Below are the mean nearest-neighbour distance and basal-plane thermal expansion coefficient at 300 K of 12 crystals of space group R3m that contain nitrogen. All values were calculated with PBEsol using Quantum ESPRESSO.

\begin{tabular}{lrr}
\hline
crystal & mean nearest-neighbour distance (Å) & basal-plane thermal expansion coefficient at 300 K (×10⁻⁶/K) \\
\hline
GaAlN2 & 1.906 & 3.5 \\
GaInN2 & 1.994 & 5.0 \\
AlBN2 & 1.642 & 7.0 \\
AlBSbN & 1.842 & 5.1 \\
CdGeN2 & 1.925 & 7.8 \\
ZnGeN2 & 1.872 & 4.6 \\
Al2PN & 2.027 & 7.4 \\
AlN & 1.894 & 3.3 \\
AlBPN & 1.765 & 3.4 \\
InAlN2 & 1.951 & 4.4 \\
AlBAsN & 1.791 & 4.4 \\
MgGeN2 & 1.877 & 6.0 \\
\hline
\end{tabular}

Of the crystals in the table, CdGeN2 has the largest basal-plane thermal expansion coefficient at 300 K, at 7.8 ×10⁻⁶/K, and AlN the smallest, at 3.3 ×10⁻⁶/K. As far as this table goes, the mean nearest-neighbour distance and the basal-plane thermal expansion coefficient at 300 K look unrelated. For AlBPN 3.4 ×10⁻⁶/K, AlBAsN 4.4 ×10⁻⁶/K, AlBSbN 5.1 ×10⁻⁶/K, with one element swapped for the next one down the group, the basal-plane thermal expansion coefficient at 300 K increases step by step.

These calculations don't settle whether each crystal can be made. A few of them exist only on paper so far.